### Calculated mean nearest-neighbour distance, density and formation energy for crystals that contain zirconium

For 13 crystals that contain zirconium, the mean nearest-neighbour distance, density and formation energy were calculated at the MACE-MPA-0 level using MACE. The results are collected in the following table.

| crystal | mean nearest-neighbour distance (Å) | density (g/cm³) | formation energy (eV/atom) |
|---|---|---|---|
| ZrHfC2 (P4/nmm) | 2.33 | 9.45 | -0.95 |
| ZrHf3O8 (P-1) | 2.09 | 8.78 | -3.68 |
| ZrHfPb2O6 (Pmm2) | 2.15 | 8.70 | -2.65 |
| ZrCd (P4/nmm) | 3.13 | 7.57 | -0.13 |
| ZrHf2TaO8 (C222) | 2.05 | 7.46 | -3.45 |
| ZrNi (CsCl type) | 2.79 | 7.42 | -0.35 |
| Zr2VCN2 (Imm2) | 2.20 | 6.62 | -1.21 |
| Zr2HfTiO8 (P-4m2) | 2.04 | 6.57 | -3.39 |
| LaZrNO2 (Pmma) | 2.15 | 6.25 | -2.71 |
| ZrNbO4 (P4/mmm) | 2.20 | 6.25 | -2.93 |
| ZrNiSi2 (P4/mmm) | 2.69 | 5.99 | -0.48 |
| Zr3SiO8 (Pmm2) | 1.92 | 5.24 | -3.14 |
| ZrTiMoSi6 (P2) | 2.56 | 5.08 | -0.49 |

No clear trend connects the formation energy with the density for these crystals. The highest density in the table belongs to ZrHfC2, with 9.45 g/cm³. The lowest belongs to ZrTiMoSi6, with 5.08 g/cm³.